**Crystals that contain gallium compared by band gap, elastic constant C13, formation energy and mean nearest-neighbour distance**

Here we collect 9 crystals that contain gallium and list their band gap, elastic constant C13, formation energy and mean nearest-neighbour distance. All values were calculated with PBEsol, using SIESTA. Keep in mind that PBEsol tends to give band gaps below the measured values.

```
crystal	band gap (eV)	C13 (GPa)	formation energy (eV/atom)	mean nearest-neighbour distance (Å)
GaInS2 (P4/mmm)	0.000	39.2	-0.4968	2.7113
GaInSb2 (P3m1)	0.000	23.9	-0.0715	2.7134
GaBP2 (P-4m2)	0.245	72.0	-0.2215	2.1146
GaCu2BS4 (I-42m)	0.716	86.1	-0.5670	2.0763
ScGaCu2O4 (P-3m1)	1.022	109.8	-1.8961	1.8912
ScGaCu2S4 (I-42m)	1.067	71.2	-0.9616	2.3087
Ga2CS (P3m1)	1.146	29.1	-0.0811	2.0735
NaGaSe2 (I4/mcm)	1.544	13.4	-0.8849	2.6421
LiGaSe2 (I-42d)	2.117	34.3	-0.9126	2.4566
```

Here mean nearest-neighbour distance and elastic constant C13 tend to go in opposite directions: where the mean nearest-neighbour distance is larger, the elastic constant C13 is mostly lower. The tendency does not hold everywhere. Take ScGaCu2S4 and Ga2CS: ScGaCu2S4 has the larger mean nearest-neighbour distance, 2.3087 Å against 2.0735 Å, but its elastic constant C13 of 71.2 GPa is higher than the 29.1 GPa of Ga2CS.